# Band gaps of crystals that contain indium from calculation

Below are 10 crystals that contain indium. Their band gaps come from HSE06 calculations carried out in VASP. Each crystal structure had been relaxed with r2SCAN beforehand. Unlike the other columns, the mean atomic mass comes directly from the formula, not from the calculations.

| crystal | structure | mean atomic mass (u) | band gap (eV) |
|---|---|---|---|
| In2Ru | Fddd | 110 | 0.00 |
| YIn3N4 | Pm-3m | 61 | 0.49 |
| GaInSb2 | R3m | 107 | 0.16 |
| Sc4InN5 | Immm | 36 | 1.67 |
| InSb | C2/m | 118 | 0.00 |
| GaIn2AsP2 | P3m1 | 73 | 0.82 |
| NbInTe4 | Imma | 120 | 0.00 |
| GaInS3 | C2/m | 56 | 1.87 |
| Al3In2P5 | R3m | 47 | 2.00 |
| In4BiAs3 | P-43m | 112 | 0.00 |

Comparing any two crystals, the one with the larger band gap usually has the lower mean atomic mass. For GaIn2AsP2 and YIn3N4, the band gap is 0.82 eV and 0.49 eV, and the mean atomic mass is 73 u and 61 u. Here the crystal with the larger band gap has the higher mean atomic mass, against the tendency.